We calculated the band gap, volume per atom and density of 14 crystals of space group P4/mmm that contain oxygen with RPBE in SIESTA 5.4.2. The table gives the values.

```
crystal	band gap (eV)	volume per atom (Å³)	density (g/cm³)
Sr2ZrTiO6	1.76	13.70	5.0
W2MoO9	0.00	14.17	5.9
Ca2AlAuO4	0.00	13.89	5.5
RbLaTi2O6	1.68	12.72	5.4
BaTi2PbO6	1.77	13.11	6.8
Sr2TiSnO6	1.78	13.48	5.4
HfPbSO2	1.41	18.18	8.2
Ba2ZrTiO6	2.13	14.42	5.9
Sr2TiNbO6	0.00	13.11	5.2
MgZnO2	1.55	10.28	4.9
RbLaZr2O6	2.92	14.81	5.6
RbLaSn2O6	0.49	14.63	6.3
Mg2HfTiO6	1.18	12.67	4.9
Ca2GaAuO4	0.00	14.40	5.9
```

We compared the 3 crystals that contain zirconium with the rest: their mean band gap was 2.27 eV, compared with 0.90 eV for the others. The values did not reveal any clear link between the band gap and the volume per atom.